For 10 crystals that contain nitrogen, the effective electron mass and band gap were calculated with PBE+D3 using SIESTA and are given below. Structural relaxation was done separately, with PBEsol, before these calculations. Mean atomic masses are obtained from the chemical formula, not from the calculations.

```
crystal     structure  electron mass (mₑ)  band gap (eV)  mean atomic mass (u)
Sn3N4            P31c               0.103          0.370                 58.88
Ga4InN5          R-3m               0.226          0.478                 46.37
Si2GeSn3N8         Pm               0.236          1.318                 42.64
AlGaInN3         P2_1               0.195          1.862                 42.26
Ge2SiN4        P2_1/m               0.358          2.816                 32.77
Mg2SiSnN4         I-4               0.255          2.290                 31.43
Mg2SiGeN4        P2_1               0.303          3.518                 25.67
Al5C3N       P6_3/mmc               0.343          1.408                 20.55
MgSiN2         Pna2_1               0.348          4.210                 20.10
Si3N4          P6_3/m               0.497          4.163                 20.04
```

In general, the effective electron mass is smaller where the mean atomic mass is higher. The tendency fails for Ge2SiN4 and Mg2SiGeN4. Although Ge2SiN4 has the higher mean atomic mass, 32.77 u against 25.67 u, its effective electron mass of 0.358 mₑ is larger than the 0.303 mₑ of Mg2SiGeN4.